### Computed lattice parameter b, lattice parameter a and density for crystals of space group Pmn2_1

For 10 crystals of space group Pmn2_1, the lattice parameter b, lattice parameter a and density were calculated with Stillinger-Weber in LAMMPS 22 Jul 2025 and are given below.

| crystal | b (Å) | a (Å) | density (g/cm³) |
|---|---|---|---|
| Cd2TeS | 8.756 | 4.32 | 5.49 |
| ZnCd2TeSeS | 8.485 | 4.19 | 5.45 |
| HgCdTe2 | 7.922 | 4.57 | 6.97 |
| ZnCdTe2 | 7.684 | 4.45 | 5.79 |
| Hg2TeS | 7.592 | 4.32 | 8.02 |
| Hg2SeS | 7.320 | 4.22 | 8.00 |
| Zn2TeSe | 7.260 | 4.16 | 5.47 |
| ZnCdSe2 | 7.147 | 4.15 | 5.55 |
| ZnHgS2 | 6.848 | 3.99 | 6.13 |
| CdZnS2 | 6.807 | 4.00 | 4.52 |

Of all entries, the lattice parameter a is largest for HgCdTe2, at 4.57 Å, and smallest for ZnHgS2, at 3.99 Å. Where the lattice parameter b is larger, the lattice parameter a is usually larger too. The trend does not hold for ZnCd2TeSeS compared with Hg2TeS. With a lattice parameter b of 8.485 Å against 7.592 Å, ZnCd2TeSeS still has the smaller lattice parameter a, 4.19 Å against 4.32 Å. The mean lattice parameter a is 4.33 Å for the 6 crystals that contain tellurium and 4.09 Å for all others.